For 11 point defects in crystals that contain oxygen, gap between filled and empty levels and maximum atomic spin moment were computed using SCAN in VASP 6.6.1, and the results are collected below. Geometries come from an earlier relaxation with r2SCAN.

```
crystal,crystal structure,defect,gap between filled and empty levels (eV),max. spin moment of an atom (μB)
Mg2ZnCdS2O2,Pm,25% N,0.0,0.54
LaYTa2O8,C2,"Zr-doped, cell of 24 atoms",0.0,0.20
LiIO3,P6_3,"W-doped, cell of 30 atoms",0.0,0.21
In2O3,R-3c,25% Li,0.0,0.37
Na2MoO4,spinel,"Ta-doped, cell of 56 atoms",0.0,0.20
Ta3NbN4O4,Cm,25% C,0.3,0.33
MgSiP2O8,Amm2,"P vacancy (site 2 of 2), cell of 23 atoms",0.6,0.72
MgZn2O3,Imm2,10% Mn,0.8,4.41
SiO2,C2,6.25% N,1.6,0.59
SiGe3O8,Cmmm,"N-doped, cell of 24 atoms",1.8,0.63
LiBO2,P2_1/c,"N-doped, cell of 32 atoms",2.3,0.61
```

Splitting the table, the 3 crystals that contain silicon give a mean gap between filled and empty levels of 1.3 eV, and the remaining ones 0.4 eV. Crystals with a larger gap between filled and empty levels mostly have a larger maximum atomic spin moment as well, though not in every case. Compare N-doped LiBO2 with MgZn2O3 with 10% Mn. The gap between filled and empty levels of N-doped LiBO2 is 2.3 eV, that of MgZn2O3 with 10% Mn 0.8 eV, and yet the maximum atomic spin moment of N-doped LiBO2 (0.61 μB) is smaller than that of MgZn2O3 with 10% Mn (4.41 μB). Likewise for Ta3NbN4O4 with 25% C against Mg2ZnCdS2O2 with 25% N: the gap between filled and empty levels of Ta3NbN4O4 with 25% C is larger, 0.3 eV against 0.0 eV, yet its maximum atomic spin moment is smaller, 0.33 μB against 0.54 μB.